Using MS2 in VASP 6.6.1, we calculated the densities of states near the Fermi level of 8 crystals that contain nickel, and the results are collected in the table below. Before any of these values were calculated, the structures were relaxed using PBE. The mean atomic mass needs no calculation of this kind, as it follows from the formula alone.

```
crystal,DOS within 0.2 eV of the Fermi level (states/eV per atom),mean atomic mass (u)
In2Ni3Cu2Ag (Pmm2),0.6,80.1
Ni4WMo3 (P-6m2),1.0,88.3
FeCoNi2B2 (Fmm2),0.5,42.3
Hf2Ni2Sn (P4/mbm),0.4,118.6
CoNi3Si4 (R3),0.3,43.4
CoNi3Ge4 (R3),0.5,65.7
CoNi3Sn4 (R3),0.5,88.7
CoNiRuSi6 (I4mm),0.4,43.0
```

The density of states near the Fermi level and the mean atomic mass show no clear relation to each other here. A mean density of states near the Fermi level of 0.4 states/eV per atom for the 5 crystals that contain cobalt compares with 0.7 states/eV per atom for all the others. Ni4WMo3 has the highest density of states near the Fermi level in the table, 1.0 states/eV per atom, and CoNi3Si4 the lowest density of states near the Fermi level, 0.3 states/eV per atom. These results do not reveal whether each crystal can be produced in practice. A few of them exist only on paper.